Computed band gap, maximum zone-centre phonon frequency without LO shift, volume per atom and minimum optical phonon frequency for crystals of space group Pmn2_1

The table lists band gap, maximum zone-centre phonon frequency without LO shift, volume per atom and minimum optical phonon frequency for 8 crystals of space group Pmn2_1, all computed with LDA in CP2K.

| crystal | band gap (eV) | max. phonon at Γ, no LO shift (cm⁻¹) | volume per atom (Å³) | min. optical phonon at Γ (cm⁻¹) |
|---|---|---|---|---|
| Bi2PICl2 | 0.8 | 316 | 29.5 | 27.3 |
| GaAlSb2 | 0.5 | 321 | 28.1 | 40.7 |
| Al2SbAs | 0.9 | 369 | 25.2 | 62.2 |
| Al2AsP | 1.3 | 435 | 21.1 | 90.4 |
| Ge7C | 0.0 | 570 | 18.9 | 47.1 |
| FeSbAs | 0.0 | 321 | 16.7 | 96.6 |
| ZrTiN | 0.0 | 605 | 13.6 | 61.4 |
| CrCS | 0.0 | 852 | 10.5 | 75.8 |

A larger volume per atom usually goes with a larger band gap. Compare Bi2PICl2 and Al2AsP: the volume per atom of Bi2PICl2 is larger (29.5 Å³ against 21.1 Å³), while its band gap is smaller (0.8 eV against 1.3 eV). The band gap averages 0.9 eV over the 3 crystals that contain aluminium and 0.2 eV over the rest. LDA usually underestimates band gaps compared with measurement.